## Crystals that contain nickel compared by density and mean nearest-neighbour distance

Using UPET and the PET-OMAD-S method, we computed the density and mean nearest-neighbour distance for 18 crystals that contain nickel, and the table gathers them in one place. Only the mean atomic mass does not come from the calculations, since it is determined by the formula.

| crystal | structure | density (g/cm³) | mean atomic mass (u) | mean nearest-neighbour distance (Å) |
|---|---|---|---|---|
| CoNiSi4 | R-3m | 5.01 | 38 | 2.281 |
| NiS | R3m | 5.71 | 45 | 2.213 |
| Ni2SiGe | Pmn2_1 | 7.27 | 55 | 2.298 |
| Lu2Ni12P7 | P-6 | 8.47 | 61 | 2.264 |
| CoNi2AuSi4 | Pm | 7.88 | 61 | 2.294 |
| LiNi2Sn | Heusler | 7.80 | 61 | 2.562 |
| Ni3PtSi3Ge | Pm | 8.47 | 66 | 2.321 |
| Ni4Mo | I4/m | 9.77 | 66 | 2.504 |
| NiPdSiGe | Pmn2_1 | 7.94 | 66 | 2.366 |
| NiAs2 | C2/c | 6.76 | 70 | 2.295 |
| Ni3PdSi2Sn2 | Pm | 7.96 | 72 | 2.363 |
| NiRuGe4 | R-3m | 7.89 | 75 | 2.461 |
| NiPdGe2 | P2_1/m | 8.88 | 78 | 2.389 |
| NiSnAs2 | R3m | 6.08 | 82 | 2.379 |
| NiAg | R-3m | 10.22 | 83 | 2.667 |
| NiPtSiGe | P2_1/m | 10.49 | 89 | 2.343 |
| NiWSi | Amm2 | 12.30 | 90 | 2.410 |
| NiCu2Hg | P4/mmm | 12.25 | 97 | 2.624 |

The largest mean nearest-neighbour distance belongs to NiAg (2.667 Å), while NiS has the smallest (2.213 Å). Crystals with a larger mean nearest-neighbour distance tend to have a higher mean atomic mass as well. One exception is LiNi2Sn. Its mean nearest-neighbour distance of 2.562 Å is larger than the 2.343 Å of NiPtSiGe, but its mean atomic mass, at 61 u, is lower than that of NiPtSiGe, at 89 u. Compare CoNiSi4 and NiAs2. Their mean nearest-neighbour distance hardly differs, at 2.281 Å and 2.295 Å, while their mean atomic mass is clearly apart, at 38 u and 70 u.